Here are the calculated density of states near the Fermi level and substitution energy for 13 point defects in crystals that contain tantalum, obtained with PBE in VASP.

| crystal | crystal structure | defect | DOS within 0.4 eV of the Fermi level (states/eV per atom) | substitution energy (eV) |
|---|---|---|---|---|
| TaRu3 | Cu3Au type | Fe-doped, cell of 32 atoms | 1.111 | 0.241 |
| TiTaMo6 | P4/mmm | Mg-doped, cell of 32 atoms | 0.719 | 2.197 |
| Ti2TaVSi4 | Pmm2 | Pb-doped, cell of 32 atoms | 0.610 | 2.883 |
| Ti3TaSi4 | Pmmm | Mg-doped, cell of 32 atoms | 0.580 | 1.654 |
| TiTa2WSi4 | Pmm2 | Mo-doped, cell of 32 atoms | 0.486 | -0.061 |
| TaWMoP3 | P3m1 | Ti-doped, cell of 24 atoms | 0.418 | -0.656 |
| Ta5Ge3 | I4/mcm | In-doped, cell of 32 atoms | 0.361 | 2.146 |
| HfTaAlC | P-3m1 | Zn-doped, cell of 32 atoms | 0.339 | 0.590 |
| TaC | I4/mmm | N-doped, −1.6% biaxial strain in the (001) plane, cell of 32 atoms | 0.295 | -0.819 |
| Hf3TaC4 | R-3m | Cl-doped, cell of 32 atoms | 0.242 | 1.675 |
| TaW3Si8 | I4/mmm | As-doped, cell of 24 atoms | 0.221 | 0.891 |
| TaAlB4 | Pmmm | Ga-doped, cell of 24 atoms | 0.201 | 1.845 |
| TaSn2Se3S3 | – | As-doped, sheet, cell of 27 atoms | 0.188 | 1.522 |

The substitution energy ranges from -0.819 eV for N-doped TaC to 2.883 eV for Pb-doped Ti2TaVSi4. In this table the density of states near the Fermi level and the substitution energy show no clear relation.

All defects here are neutral. Their energies refer to atoms exchanged with the pure elements.